### Calculated work function and surface energy of films that contain nickel

The table lists the work function and surface energy of 10 films that contain nickel, calculated with PBE in VASP 6.6.1.

| crystal | crystal structure | film | work function (eV) | surface energy (J/m²) |
|---|---|---|---|---|
| Al2NiCu(010) | Cm | 4.4 Å | 4.39 | 1.695 |
| Ni2SiGe(001) | P2_1/m | 11.5 Å | 4.43 | 1.339 |
| Ni2H(11-20) | R-3m | 6.4 Å | 4.45 | 1.916 |
| MnNiSb(110) | half-Heusler | 10.4 Å | 4.46 | 1.189 |
| NiH(110) | rock salt | 15.8 Å | 4.46 | 1.574 |
| NiMoP2(10-10) | P6_3/mmc | 5.8 Å | 4.82 | 1.630 |
| NiRuSi2(010) | Pmn2_1 | 5.5 Å | 4.83 | 2.640 |
| Al6CoNi3Ru2(010) | Cmmm | 18.7 Å | 4.84 | 1.790 |
| TaNi3(100) | Pmmn | 4.2 Å | 4.86 | 2.180 |
| Al2NiPt(110) | Pmmm | 4.2 Å | 4.90 | 1.306 |

No clear relation between work function and surface energy is apparent in this table.